Here you will find 8 point defects in crystals that contain titanium, each with its change in volume per atom and maximum gap near the Fermi level. None of these values are measured. They come from PBEsol calculations run in VASP.

| crystal | crystal structure | defect | change in volume (%) | max. gap near the Fermi level (eV) |
|---|---|---|---|---|
| Zr2HfTiO8 | I-4 | Ta-doped, cell of 48 atoms | 0.264 | 3.6 |
| PbTiO3 | P4mm | 16.7% In | 1.017 | 1.0 |
| ZrTi2Pb3O9 | P4mm | Sb-doped, cell of 30 atoms | 0.230 | 1.9 |
| BaTiO3 | Amm2 | 8.33% Cl | 6.024 | 1.8 |
| Li2Ti6O13 | C2/m | 7.69% N | 0.828 | 2.1 |
| Ba2TiPbO6 | Fm-3m | 16.7% N | 1.974 | 0.4 |
| TiPtSn | half-Heusler | La-doped, cell of 24 atoms | 4.093 | 0.7 |
| MgHfTiO5 | C2/m | Zr-doped, cell of 48 atoms | 0.202 | 3.0 |

Across the table, a larger maximum gap near the Fermi level tends to go with a smaller change in volume per atom. BaTiO3 with 8.33% Cl and Ba2TiPbO6 with 16.7% N go against this tendency. BaTiO3 with 8.33% Cl has the larger maximum gap near the Fermi level of the two (1.8 eV against 0.4 eV), yet its change in volume per atom (6.024 %) is larger than that of Ba2TiPbO6 with 16.7% N (1.974 %).